### Calculated values for films with (110) faces, surface energy and mean nearest-neighbour distance

The following table gives calculated surface energy and mean nearest-neighbour distance for 11 films with (110) faces. The calculations used PBE and were carried out in Quantum ESPRESSO.

```
crystal       crystal structure    film  surface energy (J/m²)  mean nearest-neighbour distance (Å)
CsAu(110)             CsCl type  15.5 Å                    0.1                                3.730
In(110)                     fcc  10.1 Å                    0.4                                3.232
Na2CdPb(110)              F-43m   8.0 Å                    0.4                                3.173
NbTe4(110)               P4/mcc  18.7 Å                    0.2                                2.873
CaSe(110)             rock salt   8.4 Å                    0.8                                2.858
AuPd(110)             CsCl type   6.8 Å                    1.1                                2.776
LiAg(110)             CsCl type  13.5 Å                    0.6                                2.724
KAg3Se2(110)               C2/m  12.7 Å                    0.2                                2.663
ZnNi(110)                P4/mmm   5.8 Å                    1.6                                2.473
Mo6C5(110)                 C2/m  13.3 Å                    1.9                                2.047
BP(110)             zinc blende   8.0 Å                    2.0                                1.928
```

The highest surface energy in the table belongs to BP(110), and the lowest surface energy belongs to CsAu(110). In most rows, a higher surface energy is paired with a smaller mean nearest-neighbour distance. Treat this as a tendency, not a rule.

When CaSe(110) and KAg3Se2(110) are compared, the tendency is reversed: CaSe(110) has the higher surface energy, 0.8 J/m² against 0.2 J/m², yet its mean nearest-neighbour distance is larger, 2.858 Å against 2.663 Å. A second exception is In(110), which has a higher surface energy than NbTe4(110) (0.4 J/m² against 0.2 J/m²), yet its mean nearest-neighbour distance is larger than that of NbTe4(110) (3.232 Å against 2.873 Å).